### Computed maximum zone-centre phonon frequency without LO shift and volume per atom in crystals of space group Fm-3m

I ran SevenNet-0 calculations in SevenNet 0.13.0 for 10 crystals of space group Fm-3m. The table gives the resulting maximum zone-centre phonon frequency without LO shift and volume per atom for each of them.

```
crystal    max. phonon at Γ, no LO shift (cm⁻¹)  volume per atom (Å³)
Mg2HfTiO6                                946.05                 12.36
Ca2TiRuO6                                823.58                 11.95
La2ScAlO6                                781.01                 12.17
BaCaSn2O6                                775.52                 14.10
ZrTaF6                                   421.97                 18.98
Cs3CoF6                                  350.12                 21.07
V3Fe                                     182.69                 12.40
HfTiIr6                                  150.00                 15.12
Zr3Sn                                    142.02                 22.41
CoPt7                                    139.70                 15.27
```

As a rule, where the maximum zone-centre phonon frequency without LO shift is higher, the volume per atom is smaller. Among the exceptions I count ZrTaF6 and V3Fe. Here the crystal with the higher maximum zone-centre phonon frequency without LO shift, ZrTaF6 (421.97 cm⁻¹ against 182.69 cm⁻¹), has the larger volume per atom (18.98 Å³ against 12.40 Å³). Cs3CoF6 and HfTiIr6 do not follow the tendency either: Cs3CoF6 has the higher maximum zone-centre phonon frequency without LO shift (350.12 cm⁻¹ against 150.00 cm⁻¹), yet its volume per atom is larger (21.07 Å³ against 15.12 Å³). Averaged over the 4 crystals that contain oxygen, the volume per atom is 12.64 Å³, against 17.54 Å³ for the rest.